## Table of layer spacing, effective hole mass and mean nearest-neighbour distance for sheets that contain sulfur

The values in the following table are layer spacing, effective hole mass and mean nearest-neighbour distance for 16 sheets that contain sulfur, all computed with r2SCAN+D3(BJ) in the unnamed code.

```
crystal,form,layer spacing (Å),hole mass (mₑ),mean nearest-neighbour distance (Å)
Cu2SO4,2 layers,3.568,2.196,1.59
ZnGa2S4,2 layers,12.132,0.602,2.27
GaS,3 layers,7.751,4.824,2.33
SiSeS,2 layers,6.025,0.402,2.37
MoS2,4 layers,6.182,0.748,2.40
WS2,2 layers,6.225,0.945,2.41
W2MoSeS5,2 layers,6.279,1.022,2.41
GaInS2,4 layers,8.017,4.620,2.43
LuBiS2O,2 layers,13.940,0.087,2.44
Mo3TeSeS4,2 layers,6.518,1.533,2.44
Pt2Sn3S10,2 layers,5.799,1.309,2.47
WMoSe3S,2 layers,6.479,1.287,2.47
InS,2 layers,8.180,4.701,2.52
SnS2,2 layers,5.971,0.462,2.57
InSbS,2 layers,5.647,1.020,2.62
As2Te2S,3 layers,9.700,1.036,2.75
```

GaS has the largest effective hole mass here, at 4.824 mₑ, and LuBiS2O the smallest, at 0.087 mₑ. In this table I see no clear relation between effective hole mass and layer spacing. For the 3 entries that contain indium, the mean effective hole mass is 3.447 mₑ. The remaining entries give 1.266 mₑ.